**Density and Debye temperature of crystals of space group P4/mmm**

What follows is a table of density and Debye temperature for 14 crystals of space group P4/mmm, computed with PET-OMat-S in UPET 0.3.1. The mean atomic mass is not a result of the calculations. It follows directly from the formula.

| crystal | density (g/cm³) | mean atomic mass (u) | elastic Debye temperature (K) |
|---|---|---|---|
| In2Rh | 8.455 | 110.8 | 242 |
| Al6AuSn | 5.472 | 59.7 | 208 |
| MgPbSeS | 5.780 | 85.6 | 267 |
| SrCaTe2 | 4.476 | 95.7 | 221 |
| Ti3Ni2Mo | 6.875 | 59.5 | 353 |
| Mg4SiGe | 2.525 | 33.0 | 487 |
| Ti2Al5Co | 4.037 | 36.2 | 565 |
| Zn2AuRe | 13.956 | 128.5 | 201 |
| Ti2CrAl12Mo | 3.861 | 35.5 | 606 |
| CoNi6Pd | 9.425 | 64.7 | 449 |
| FeNi6Pt | 10.826 | 75.4 | 422 |
| TiAl4Ag2Mo | 6.075 | 58.4 | 320 |
| TiTaAg2 | 10.609 | 111.1 | 257 |
| Ti2Al12WMo | 4.708 | 43.7 | 543 |

Of the crystals in the table, Ti2CrAl12Mo has the highest Debye temperature (606 K) and Zn2AuRe the lowest Debye temperature (201 K). The mean atomic mass and the Debye temperature mostly move in opposite directions here, with a higher mean atomic mass usually meaning a lower Debye temperature.

The tendency does not hold for MgPbSeS and Al6AuSn. Although MgPbSeS has a higher mean atomic mass (85.6 u against 59.7 u), its Debye temperature (267 K) is higher than that of Al6AuSn (208 K). A further case is CoNi6Pd compared with TiAl4Ag2Mo. Its mean atomic mass is higher, 64.7 u rather than 58.4 u, while its Debye temperature is higher, 449 K rather than 320 K.